For 16 crystals of three elements, the shear modulus, elastic constant C11, formation energy and bulk modulus were calculated with UPET 0.3.1 at the PET-OMat-S level. The results are given in the table.

\begin{tabular}{lrrrr}
\hline
crystal & shear modulus (GPa) & C11 (GPa) & formation energy (eV/atom) & bulk modulus (GPa) \\
\hline
CsZr2P2 (I4/mmm) & 11 & 70.10 & -0.83 & 29.9 \\
LiMg10Pb (P-62m) & 15 & 51.51 & -0.02 & 31.6 \\
In5Sb4P (R3m) & 18 & 67.97 & -0.10 & 39.8 \\
La3InC (Pm-3m) & 35 & 102.08 & -0.36 & 53.1 \\
ScIn3B3 (R3m) & 40 & 123.43 & 0.45 & 57.6 \\
LuGa2Pt (P4/mmm) & 35 & 144.18 & -0.70 & 100.5 \\
Al4NiRu (R-3m) & 37 & 161.40 & -0.38 & 114.5 \\
MnFe2Pd3 (P4/mmm) & 63 & 221.91 & -0.09 & 123.0 \\
V6SnSb (Pm-3) & 47 & 226.23 & -0.14 & 153.2 \\
Mn2Fe3Co3 (R-3m) & 85 & 294.20 & 0.02 & 161.1 \\
ScInN2 (P4/nmm) & 108 & 347.80 & -0.82 & 177.3 \\
Zr2Hf2N3 (R3m) & 95 & 353.77 & -1.57 & 193.9 \\
Co4Ni3W (P-4m2) & 101 & 288.49 & 0.01 & 207.0 \\
Co6MoSi6 (P6/mmm) & 136 & 361.56 & -0.46 & 213.8 \\
TaVC2 (P-6m2) & 76 & 313.50 & -0.38 & 231.8 \\
TaVC2 (I4\_1/amd) & 180 & 596.51 & -0.52 & 294.4 \\
\hline
\end{tabular}

The shear modulus and the elastic constant C11 are found to rise together in most cases. A departure from this tendency is seen for Co4Ni3W and TaVC2 (P-6m2). Although the shear modulus of Co4Ni3W (101 GPa) is higher than that of TaVC2 (P-6m2) (76 GPa), its elastic constant C11 is lower, at 288.49 GPa against 313.50 GPa. The elastic constant C11 ranges from 51.51 GPa for LiMg10Pb to 596.51 GPa for TaVC2 (I4_1/amd).